Below are 14 crystals with the cubic perovskite structure with their elastic constant C12, formation energy and volume per atom. All values were calculated with PBE in VASP.

| crystal | C12 (GPa) | formation energy (eV/atom) | volume per atom (Å³) |
|---|---|---|---|
| ScAlO3 | 111 | -2.8597 | 9.69 |
| YTiO3 | 112 | -2.9811 | 11.74 |
| CaRuO3 | 94 | -1.6986 | 12.02 |
| TaCdO3 | 109 | -1.9915 | 13.08 |
| KMnF3 | 40 | -2.5785 | 15.34 |
| CsPbF3 | 19 | -2.5302 | 23.54 |
| CsCuCl3 | 27 | -1.1149 | 24.81 |
| KCdCl3 | 18 | -1.4326 | 29.05 |
| TlHgCl3 | 21 | -0.7266 | 30.34 |
| KHgCl3 | 20 | -1.1082 | 30.44 |
| RbHgCl3 | 20 | -1.1467 | 30.84 |
| CsHgCl3 | 20 | -1.1883 | 31.53 |
| KPbCl3 | 7 | -1.4497 | 36.85 |
| RbPbI3 | 4 | -1.0639 | 52.13 |

In most cases a larger volume per atom goes with a lower elastic constant C12, although there are exceptions. TlHgCl3 has a larger volume per atom than CsPbF3 (30.34 Å³ against 23.54 Å³), but its elastic constant C12, 21 GPa, is higher than that of CsPbF3, 19 GPa.

Comparing RbHgCl3 with KCdCl3 turns up another exception. The volume per atom of RbHgCl3 is larger at 30.84 Å³, against 29.05 Å³ for KCdCl3, whereas its elastic constant C12 is higher, at 20 GPa against 18 GPa. YTiO3 has the highest elastic constant C12 in the table, at 112 GPa, and RbPbI3 the lowest, at 4 GPa.